### Table of density of states near the Fermi level and volume per atom for a set of crystals that contain vanadium

The following table gives calculated values for 7 crystals that contain vanadium. The density of states near the Fermi level and volume per atom were computed with rVV10, and all runs were performed with Quantum ESPRESSO.

```
crystal  structure  DOS within 0.2 eV of the Fermi level (states/eV per atom)  volume per atom (Å³)
V3Al         Pm-3n                                                      1.958                  13.9
VPt           Pmma                                                      1.063                  14.5
V2AlC     P6_3/mmc                                                      0.584                  12.1
NbVN2         P3m1                                                      0.574                  12.2
VWN2         P-6m2                                                      0.527                   9.8
NbVN2        P-6m2                                                      0.144                  10.1
TaVN2        P-6m2                                                      0.084                  10.1
```

The largest volume per atom in the table belongs to VPt (14.5 Å³), the smallest to VWN2 (9.8 Å³). The table shows a tendency for density of states near the Fermi level and volume per atom to increase together, though not without exceptions. This does not hold for VWN2 and TaVN2. The density of states near the Fermi level is 0.527 states/eV per atom for VWN2 and 0.084 states/eV per atom for TaVN2, while the volume per atom is 9.8 Å³ and 10.1 Å³, so the volume per atom of VWN2 is smaller. The 4 crystals that contain nitrogen have a mean volume per atom of 10.6 Å³, compared with 13.5 Å³ for the others.